### Table of substitution energy, density of states near the Fermi level and distance to the site's neighbours for arsenic-doped crystals

Table below has 8 arsenic-doped crystals. Columns: substitution energy, density of states near the Fermi level and distance to the site's neighbours. All values calculated with rev-vdW-DF2 in VASP 6.6.1.

```
crystal	crystal structure	defect	substitution energy (eV)	DOS within 0.4 eV of the Fermi level (states/eV per atom)	mean distance to neighbours (Å)
ZrPt2Se6	P-3m1	As-doped, cell of 36 atoms	0.430	0.234	2.531
GeSnSe4	P2/m	As-doped, cell of 24 atoms	0.645	0.322	2.624
HfTiTe2Se2	Pm	As-doped, cell of 24 atoms	0.796	0.342	2.594
NbMo3Se8	P-6m2	As-doped, cell of 36 atoms	1.427	0.369	2.551
HfTaSe4	P-3m1	As-doped, cell of 24 atoms	1.693	0.384	2.649
TaWSe4	P-3m1	As-doped, cell of 36 atoms	1.659	0.394	2.584
Ti2TeSe3	P3m1	As-doped, cell of 24 atoms	1.415	0.638	2.523
NbSe2	P-6m2	As-doped, cell of 36 atoms	1.557	0.752	2.591
```

Most crystals here follow one pattern. The higher the substitution energy, the higher the density of states near the Fermi level. A few break it. As-doped HfTaSe4 is an exception with respect to As-doped Ti2TeSe3. Its substitution energy is higher (1.693 eV against 1.415 eV), but its density of states near the Fermi level is lower (0.384 states/eV per atom against 0.638 states/eV per atom). Only neutral defects are considered. Atoms are exchanged with the pure elements.